# Calculated density of states near the Fermi level and work function for films that contain tantalum

Here you will find 11 films that contain tantalum, each with its density of states near the Fermi level and work function as calculated in SIESTA at the PBEsol level. Before these calculations, all structures had been relaxed with PBE.

```
crystal        crystal structure                     film  DOS within 0.2 eV of the Fermi level (states/eV per atom)  work function (eV)
TaNbN2(10-10)              P-3m1                   10.1 Å                                                       0.36               3.293
Hf2TaC3(001)              I4/mmm                    6.9 Å                                                       0.25               3.344
Ta2NbC3(001)              I4/mmm                   20.2 Å                                                       0.30               3.762
Ta6SiC5(100)                   –  10 Å, Ta at the surface                                                       0.37               3.790
TaWN2(11-20)                P3m1                    6.1 Å                                                       0.36               3.825
TaRuN(100)                P4/nmm                    6.0 Å                                                       0.77               3.946
TiTa2C3(001)                Immm                    4.7 Å                                                       0.70               3.947
TiTaSi4(110)                F222                    4.2 Å                                                       0.72               3.951
Ta2WSi6(001)                C222                   13.1 Å                                                       0.57               4.048
TiTa(010)                   Cmmm                   13.9 Å                                                       1.76               4.121
TaNi2(110)                I4/mmm                    4.5 Å                                                       0.66               4.255
```

Crystals with a larger work function mostly have a higher density of states near the Fermi level as well. Ta2WSi6(001) does not fit this tendency. Its work function is larger than that of TaRuN(100) (4.048 eV against 3.946 eV), yet its density of states near the Fermi level is lower (0.57 states/eV per atom against 0.77 states/eV per atom). TaNi2(110) and TiTaSi4(110) are a further exception. TaNi2(110) has the larger work function (4.255 eV against 3.951 eV), yet its density of states near the Fermi level is lower (0.66 states/eV per atom against 0.72 states/eV per atom). TaNi2(110) has the largest work function in the table, at 4.255 eV, and TaNbN2(10-10) the smallest, at 3.293 eV.